For 16 crystals that contain oxygen, we calculated band gap on the k-point mesh, formation energy and maximum atomic spin moment with PBE+U as implemented in VASP, and the results are collected below. Gaps under 0.1 eV are given as zero.

| crystal | gap on the k-point mesh (eV) | formation energy (eV/atom) | max. spin moment of an atom (μB) |
|---|---|---|---|
| KMn8O13 (R-3) | 0.0 | -1.95 | 4.04 |
| Nb2Mn2PbO9 (Cmc2_1) | 0.0 | -2.38 | 3.96 |
| NaFe3Ir4O12 (Immm) | 0.0 | -1.28 | 3.70 |
| HfCr4Sn5O15 (Cm) | 0.0 | -2.05 | 2.91 |
| Cr2Ga3AgO8 (Pmna) | 0.0 | -1.80 | 3.04 |
| Ba2LiMn3O6 (Fmmm) | 0.2 | -2.23 | 3.38 |
| MnCrO3 (Pna2_1) | 0.2 | -2.12 | 4.04 |
| CrCdGeO5 (C2/c) | 0.6 | -1.91 | 2.23 |
| Cr3Ag2SbO8 (R-3m) | 0.8 | -1.77 | 3.01 |
| Ni2CuP2O8 (P2_1/c) | 0.9 | -2.05 | 1.80 |
| CaCo3Sn4O12 (Im-3) | 1.0 | -1.94 | 2.69 |
| Rb2Ni6O7 (Pnnm) | 1.6 | -1.12 | 1.77 |
| LaV3B4O12 (R32) | 1.8 | -2.90 | 1.89 |
| Li3Fe4NiO8 (C2/m) | 1.9 | -1.81 | 4.27 |
| Sr4Y2Ni2O9 (Fmmm) | 2.1 | -2.72 | 1.62 |
| NaVCdO4 (Cmcm) | 3.1 | -2.13 | 0.00 |

The formation energy and the band gap on the k-point mesh appear to vary independently across this table. At one end of the formation energy range we find Rb2Ni6O7 with -1.12 eV/atom, and at the other end LaV3B4O12 with -2.90 eV/atom. With formation energies of -2.12 eV/atom and -2.13 eV/atom, MnCrO3 and NaVCdO4 are almost alike in this respect, yet their band gaps on the k-point mesh differ clearly (0.2 eV and 3.1 eV).